### The volumes per atom of selected crystals of space group P4/mmm, as calculated

For 8 crystals of space group P4/mmm, we report the volumes per atom as obtained from calculations with PET-MAD-S 1.6, run in UPET 0.3.1. The column with the mean atomic mass is taken from the formula of each crystal rather than from the calculations.

| crystal | volume per atom (Å³) | mean atomic mass (u) |
|---|---|---|
| MgScNO | 10.51 | 24.8 |
| TiNiSi2 | 12.47 | 40.7 |
| Al5CoNi4 | 11.64 | 42.9 |
| ZrInN2 | 12.45 | 58.5 |
| CaGe3Se2S2 | 22.44 | 60.0 |
| TiSnPb2O6 | 12.90 | 67.7 |
| Hf2MnCo | 15.39 | 117.7 |
| CdSn3Te4 | 31.36 | 122.4 |

As a rule, though not without exceptions, the crystals whose mean atomic mass is higher are also those whose volume per atom is larger. An example that runs the other way is Al5CoNi4, whose mean atomic mass of 42.9 u is higher than the 40.7 u of TiNiSi2, while its volume per atom, 11.64 Å³, is smaller than the 12.47 Å³ found for TiNiSi2. The volume per atom ranges from 10.51 Å³ for MgScNO up to 31.36 Å³ for CdSn3Te4.